Calculated mean nearest-neighbour distance and formation energy of crystals of four elements

Calculations with VASP at the PBE level yielded the mean nearest-neighbour distance and formation energy reported below for 12 crystals of four elements.

| crystal | mean nearest-neighbour distance (Å) | formation energy (eV/atom) |
|---|---|---|
| Y2ScAlO6 (P4/mmm) | 2.048 | -3.106 |
| BaSrTi2O6 (I4mm) | 2.081 | -3.120 |
| Sr2MgWO6 (Fm-3m) | 2.126 | -2.764 |
| SrCaPt6O8 (Pm-3) | 2.142 | -1.068 |
| Ta3Nb3P2C4 (R32) | 2.207 | -0.255 |
| Al2Ga3BP6 (Cm) | 2.212 | -0.405 |
| Si2GeSn3S12 (P1) | 2.250 | -0.336 |
| NbMoSiC (P-6m2) | 2.289 | -0.372 |
| In6As3P2N (P31m) | 2.445 | -0.114 |
| Al3Ga3As5P (P3m1) | 2.456 | -0.419 |
| Al8Sb3As3P2 (P3m1) | 2.500 | -0.340 |
| YAlOs3Si (P6_3/mmc) | 2.617 | -0.331 |

The mean nearest-neighbour distance ranges from 2.048 Å for Y2ScAlO6 to 2.617 Å for YAlOs3Si. The mean nearest-neighbour distance and the formation energy tend to increase together, so that crystals whose mean nearest-neighbour distance is larger mostly show a higher formation energy. This trend does not hold for every pair, however. Of Al3Ga3As5P and Ta3Nb3P2C4, Al3Ga3As5P has the larger mean nearest-neighbour distance (2.456 Å against 2.207 Å), yet its formation energy (-0.419 eV/atom) is lower than that of Ta3Nb3P2C4 (-0.255 eV/atom). Some of these crystals exist only on paper, and calculations of this kind cannot show whether all of them can be made.